# Films with (111) faces: minimum direct gap, electron affinity and mean nearest-neighbour distance

Calculations with r2SCAN in VASP provide the minimum direct gap, electron affinity and mean nearest-neighbour distance of 8 films with (111) faces, which are given in the table below.

```
crystal       crystal structure    film  minimum direct gap (eV)  electron affinity (eV)  mean nearest-neighbour distance (Å)
Rb2S(111)          antifluorite   4.5 Å                      2.3                   0.860                                 3.37
Cs2TeI6(111)              Fm-3m  13.4 Å                      1.8                   4.209                                 3.21
K2S(111)           antifluorite   8.6 Å                      2.6                   0.814                                 3.20
BaCl2(111)             fluorite   4.2 Å                      6.0                   1.466                                 3.19
Mg2Si(111)         antifluorite   7.3 Å                      1.7                   2.479                                 2.70
Mg3P2(111)                Pn-3m   6.9 Å                      1.8                   2.423                                 2.51
SrF2(111)              fluorite   6.6 Å                      7.2                   0.903                                 2.48
Cu2O(111)                 Pn-3m  12.1 Å                      0.7                   4.128                                 1.84
```

A tendency can be seen in the table: a larger minimum direct gap mostly comes with a smaller electron affinity. Compare BaCl2(111) with Rb2S(111). The minimum direct gap is larger for BaCl2(111) (6.0 eV, against 2.3 eV), while the electron affinity of BaCl2(111) is larger (1.466 eV, against 0.860 eV). SrF2(111) shows the largest minimum direct gap in the table (7.2 eV), while the smallest belongs to Cu2O(111) (0.7 eV).